All values of formation energy and maximum zone-centre phonon frequency without LO shift in the table refer to 17 crystals of space group R3m and were computed with the unnamed plane-wave code at the PBEsol level.

```
crystal     formation energy (eV/atom)  max. phonon at Γ, no LO shift (cm⁻¹)
HfGe2N4                        -0.4797                                   867
GePb2C                          1.0222                                   444
GeSnTeSe                       -0.2625                                   165
GaBSb2                          0.2939                                   549
CuGePS                         -0.2586                                   398
Si3C                            0.2602                                   712
Y2GaInN4                       -0.8496                                   588
GaBAs2                          0.0405                                   638
InCuSe2                        -0.3579                                   225
In2BiSb                        -0.0062                                   165
Ga3PO7                         -2.0636                                  1109
GaBP2                          -0.1631                                   722
Li4MgHg2Ge                     -0.3445                                   362
HfNbC                          -0.5944                                   640
InN                             0.0091                                   573
GaB4AsP4                       -0.2017                                   765
TiSiC2                         -0.0868                                   753
```

The series GaBP2 722 cm⁻¹, GaBAs2 638 cm⁻¹, GaBSb2 549 cm⁻¹ shows a maximum zone-centre phonon frequency without LO shift that decreases with every step down the group of the changing element. The data do not reveal a clear dependence of the maximum zone-centre phonon frequency without LO shift on the formation energy. The 6 crystals that contain gallium have a mean maximum zone-centre phonon frequency without LO shift of 728 cm⁻¹, while the remaining ones average 482 cm⁻¹.